# Minimum direct gaps for a set of crystals that contain tin

Using VASP with HSE03, we obtained the minimum direct gaps of 8 crystals that contain tin, listed below. All structures had been relaxed with r2SCAN before these calculations. Mean atomic masses are taken from the chemical formulas rather than from the calculations.

```
crystal      structure  minimum direct gap (eV)  mean atomic mass (u)
TiSn3Se2S6          C2                    0.790                 62.86
SnO2              Pbcn                    2.832                 50.24
BaCaSn2O6         Amm2                    3.385                 51.08
Cs2SnI4BrCl       I4mm                    1.106                111.94
GeSnO4            P321                    3.736                 42.56
SnPb4Te3S2        R-3m                    0.622                139.44
K2SnI6           Fm-3m                    0.615                106.48
HfTiSn2O6         Amm2                    2.763                 55.98
```

GeSnO4 shows the largest minimum direct gap in the table, at 3.736 eV, while K2SnI6 shows the smallest, at 0.615 eV. As a general tendency, the mean atomic mass is lower in crystals whose minimum direct gap is larger. BaCaSn2O6 and SnO2 go against this trend: BaCaSn2O6 has the larger minimum direct gap of the two (3.385 eV against 2.832 eV), yet its mean atomic mass is higher (51.08 u against 50.24 u).

These results do not tell us if every crystal listed can be made. Some exist only on paper.